Results for films with (010) faces: ionisation energy and band gap

The table gives ionisation energy and band gap for 10 films with (010) faces, calculated with HSEsol in VASP 6.6.1. Relaxation of the structures was done first, with r2SCAN.

```
crystal	crystal structure	film	ionisation energy (eV)	band gap (eV)
Sc5GaN6(010)	C2/m	14.1 Å	3.94	1.54
B3SbAs2(010)	Imm2	20.9 Å	5.18	0.62
Ga2In2SbAs3(010)	Cm	10.6 Å	5.22	1.18
Zn5TeSeS3(010)	Imm2	3.9 Å	5.72	2.78
BaAg2SnS4(010)	I222	7.1 Å	6.44	2.69
Sc2HfGeO7(010)	Cm	4.4 Å	6.87	4.95
Li2TiO3(010)	C2/c	8.6 Å	7.49	3.70
ZrTiO4(010)	P2_1/m	5.8 Å	8.63	5.67
MgV2O6(010)	C2/m	5.2 Å	8.85	4.12
TiGeO4(010)	Cmmm	6.5 Å	9.06	3.31
```

The band gap and the ionisation energy broadly rise together in this table. One exception: Sc2HfGeO7(010) has a larger band gap than TiGeO4(010), 4.95 eV against 3.31 eV, but a lower ionisation energy, 6.87 eV against 9.06 eV. Taking the 5 crystals that contain oxygen, the ionisation energy averages 8.18 eV, against 5.30 eV for the remainder. Of the crystals listed, TiGeO4(010) has the highest ionisation energy (9.06 eV). The lowest belongs to Sc5GaN6(010) (3.94 eV).